## Calculated lattice parameter a and elastic constant C12 of crystals of space group Im-3m

Using PBEsol in the unnamed plane-wave code, the lattice parameter a and elastic constant C12 were calculated for 12 crystals of space group Im-3m, and these values make up the table below.

| crystal | a (Å) | C12 (GPa) |
|---|---|---|
| Mn3AlIr4 | 5.99 | 230.2 |
| TaW7 | 6.33 | 197.7 |
| Ta3W5 | 6.39 | 196.2 |
| V3W5 | 6.16 | 191.3 |
| MnFe4Co3 | 5.60 | 168.9 |
| Ti3Mo5 | 6.25 | 167.8 |
| Ta3Mo5 | 6.36 | 162.6 |
| GaNi4Ge3 | 5.82 | 142.6 |
| Sc4Al3Ru | 6.60 | 82.4 |
| K3W4O12 | 7.77 | 81.8 |
| Rb4Br3Cl | 8.06 | 7.2 |
| K4I3Cl | 8.27 | 4.8 |

The two ends of the range of elastic constant C12 are Mn3AlIr4, with the highest elastic constant C12 of 230.2 GPa, and K4I3Cl, with the lowest elastic constant C12 of 4.8 GPa. The lattice parameter a and the elastic constant C12 appear to be inversely linked, since a larger lattice parameter a generally comes with a lower elastic constant C12 in this set. One exception can be seen when comparing Ta3W5 with GaNi4Ge3. Although Ta3W5 has the larger lattice parameter a (6.39 Å against 5.82 Å), its elastic constant C12 of 196.2 GPa is higher than that of GaNi4Ge3, which is 142.6 GPa.